### Volumes per atom for a set of crystals of space group Pm-3m

Calculated values of the volumes per atom follow for 7 crystals of space group Pm-3m. The method is PET-OMAD-S+D3(BJ), and the program is UPET. The mean atomic mass requires no calculation beyond the formula.

```json
[
  {"crystal": "Sr3SbN", "mean atomic mass (u)": 79.7, "volume per atom (Å³)": 25.788},
  {"crystal": "Ca3SbN", "mean atomic mass (u)": 51.2, "volume per atom (Å³)": 21.161},
  {"crystal": "Na3TeF", "mean atomic mass (u)": 43.1, "volume per atom (Å³)": 19.115},
  {"crystal": "Sr3MgO4", "mean atomic mass (u)": 43.9, "volume per atom (Å³)": 14.973},
  {"crystal": "Li3ClO", "mean atomic mass (u)": 14.5, "volume per atom (Å³)": 10.751},
  {"crystal": "BaB6", "mean atomic mass (u)": 28.9, "volume per atom (Å³)": 10.711},
  {"crystal": "Mg3ZnO4", "mean atomic mass (u)": 25.3, "volume per atom (Å³)": 9.245}
]
```

In most cases, a crystal whose volume per atom is larger also has a higher mean atomic mass. An exception: Na3TeF, with a larger volume per atom than Sr3MgO4 (19.115 Å³ against 14.973 Å³), has a mean atomic mass of 43.1 u, which is lower than the 43.9 u of Sr3MgO4.

Highest value of volume per atom: Sr3SbN, 25.788 Å³. Lowest value: Mg3ZnO4, 9.245 Å³. Averaged over the 3 crystals that contain oxygen, the volume per atom is 11.656 Å³. Averaged over the others, it is 19.194 Å³.